**Band gaps of crystals of space group Fm-3m that contain oxygen**

Calculated values (PBE, FLEUR MaX-R8.1) of the band gaps are listed for 12 crystals of space group Fm-3m that contain oxygen. The geometries used here come from a relaxation with PBEsol. No calculation is needed for the mean atomic mass, which follows from the formula.

```json
[
  {"crystal": "FePb2TeO6", "mean atomic mass (u)": 69.38, "band gap (eV)": 0.0},
  {"crystal": "BaSrHf2O6", "mean atomic mass (u)": 67.79, "band gap (eV)": 3.8},
  {"crystal": "Ba2ZrTaO6", "mean atomic mass (u)": 64.28, "band gap (eV)": 0.0},
  {"crystal": "Ba2ZnMoO6", "mean atomic mass (u)": 53.20, "band gap (eV)": 2.3},
  {"crystal": "Ba2ScNbO6", "mean atomic mass (u)": 50.85, "band gap (eV)": 2.8},
  {"crystal": "Ca2ZrPbO6", "mean atomic mass (u)": 47.46, "band gap (eV)": 3.0},
  {"crystal": "Ba2TiMnO6", "mean atomic mass (u)": 47.35, "band gap (eV)": 1.0},
  {"crystal": "K2TaNbO6", "mean atomic mass (u)": 44.80, "band gap (eV)": 1.9},
  {"crystal": "Na2TaNbO6", "mean atomic mass (u)": 41.58, "band gap (eV)": 2.0},
  {"crystal": "Sr2ZrTiO6", "mean atomic mass (u)": 41.03, "band gap (eV)": 2.5},
  {"crystal": "Li2TaNbO6", "mean atomic mass (u)": 38.37, "band gap (eV)": 2.1},
  {"crystal": "MgZn7O8", "mean atomic mass (u)": 38.12, "band gap (eV)": 1.2}
]
```

In the series Li2TaNbO6 2.1 eV, Na2TaNbO6 2.0 eV, K2TaNbO6 1.9 eV, one element moves down its group, and the band gap falls at each step. The band gap does not follow the mean atomic mass in any clear way. Ca2ZrPbO6 and Ba2TiMnO6 have nearly the same mean atomic mass (47.46 u and 47.35 u) but clearly different band gaps: 3.0 eV and 1.0 eV.